# Carbon-doped crystals that contain phosphorus compared by maximum gap near the Fermi level, substitution energy and distance to the site's neighbours

I calculated the maximum gap near the Fermi level, substitution energy and distance to the site's neighbours for 10 carbon-doped crystals that contain phosphorus with PBEsol, using the unnamed code, and put the results in the table below.

```
crystal      crystal structure                     defect  max. gap near the Fermi level (eV)  substitution energy (eV)  mean distance to neighbours (Å)
Ga3In4AsP6                  Cm  C-doped, cell of 28 atoms                               0.614                      3.11                            2.123
Ga5As3P2                   R3m  C-doped, cell of 40 atoms                               0.724                      2.84                            2.051
BaLiP                    P-62m  C-doped, cell of 27 atoms                               0.894                      5.22                            3.037
GaAlP2                  Pmc2_1  C-doped, cell of 32 atoms                               1.316                      2.50                            1.997
NaLiAsPN4                  I-4  C-doped, cell of 32 atoms                               2.732                      3.54                            1.812
AlGa5P6                   C222  C-doped, cell of 24 atoms                               1.276                      2.80                            2.019
Hg2SiGeP4                  I-4  C-doped, cell of 40 atoms                               0.681                      2.49                            2.074
ZrP2S6                  P4_2/m  C-doped, cell of 36 atoms                               1.411                      2.49                            1.825
Al4Ga4As3P5                 Cm  C-doped, cell of 32 atoms                               1.021                      2.57                            2.026
Na4HgP2                   R-3m  C-doped, cell of 28 atoms                               0.573                      4.54                            2.056
```

Going up in maximum gap near the Fermi level, the distance to the site's neighbours mostly goes down: a larger maximum gap near the Fermi level tends to come with a smaller distance to the site's neighbours. A case that breaks the pattern is C-doped BaLiP. Its maximum gap near the Fermi level is larger than that of C-doped Na4HgP2 (0.894 eV vs. 0.573 eV), and still its distance to the site's neighbours is larger, 3.037 Å against 2.056 Å for C-doped Na4HgP2.

These are neutral defects, with energies given for atom exchange with the pure elements.